We calculate band gaps for 17 crystals that contain cadmium with HSE06, running VASP 6.6.1, and list the results below. The structures come from an earlier relaxation with PBE, a different method from the one used here. We take the mean atomic mass from the formula, not from the calculations.

| crystal | band gap (eV) | mean atomic mass (u) |
|---|---|---|
| HgCdSe2 (P3m1) | 0.508 | 117.7 |
| ZnCdHgTe3 (P3m1) | 0.775 | 126.9 |
| CdHg2S3 (P3m1) | 0.794 | 101.6 |
| CdSnTeS (R3m) | 0.889 | 97.7 |
| Zn5Cd2Te6S (R3m) | 1.092 | 96.4 |
| BeCdHgTe3 (P3m1) | 1.095 | 117.5 |
| ZnCdTeSe (R3m) | 1.509 | 96.1 |
| Cd3SnSe2S2 (P3m1) | 1.566 | 84.8 |
| MgZn2Cd3O6 (Cm) | 1.782 | 49.0 |
| MgZnCd6Se5S3 (Cm) | 1.831 | 78.4 |
| Mg2Cd6Se5S3 (Cm) | 1.907 | 75.9 |
| ScInCdSe4 (P222) | 2.001 | 84.0 |
| Mg2ZnCdO4 (P3m1) | 2.374 | 36.3 |
| CdZnS2 (P-4m2) | 2.467 | 60.5 |
| MgCdMo2O8 (P2) | 3.762 | 38.1 |
| Li6CdO4 (P4_2/nmc) | 4.293 | 19.8 |
| CdF2 (rutile) | 4.936 | 50.1 |

For the band gap, CdF2 leads the table with 4.936 eV, and HgCdSe2 comes last with 0.508 eV. The mean atomic mass and the band gap tend to move in opposite directions: a higher mean atomic mass usually comes with a smaller band gap. Not every pair follows the pattern. For ScInCdSe4 and MgZn2Cd3O6, the mean atomic masses are 84.0 u and 49.0 u, so ScInCdSe4 has the higher mean atomic mass, yet the band gaps are 2.001 eV and 1.782 eV, and the band gap of ScInCdSe4 is the larger one. One more counterexample comes from CdF2 and Mg2ZnCdO4. For mean atomic mass, we get 50.1 u for CdF2 and 36.3 u for Mg2ZnCdO4. For band gap, we get 4.936 eV for CdF2 and 2.374 eV for Mg2ZnCdO4. So CdF2 has the higher mean atomic mass but the larger band gap.